Table of band gap, ionisation energy and mean nearest-neighbour distance for films with (100) faces that contain oxygen

In the table I have put together the band gap, ionisation energy and mean nearest-neighbour distance of 7 films with (100) faces that contain oxygen. I calculated every value myself in GPAW at the LDA level.

```
crystal	crystal structure	film	band gap (eV)	ionisation energy (eV)	mean nearest-neighbour distance (Å)
HfSnO4(100)	Cmmm	13.4 Å	1.6	7.814	2.005
GeO2(100)	rutile	6.6 Å	2.4	8.755	1.840
ZrO2(100)	P4_2/nmc	7.1 Å	3.5	6.102	1.984
HfO2(100)	P4_2/nmc	3.5 Å	3.8	6.319	1.968
CuBiSeO(100)	P4/nmm	3.9 Å	0.4	3.979	2.196
HfTiO4(100)	I-4m2	7.7 Å	3.0	7.143	1.887
HfGeO4(100)	Cmmm	12.9 Å	1.2	8.171	1.895
```

Of all the crystals in the table, GeO2(100) has the highest ionisation energy (8.755 eV) and CuBiSeO(100) the lowest (3.979 eV). Crystals with a higher ionisation energy mostly have a smaller mean nearest-neighbour distance, though this is a tendency and not a strict rule. I noticed at least one case that does not fit. With 7.814 eV, the ionisation energy of HfSnO4(100) is higher than the 6.319 eV of HfO2(100), but the mean nearest-neighbour distance of HfSnO4(100) is larger, at 2.005 Å against 1.968 Å.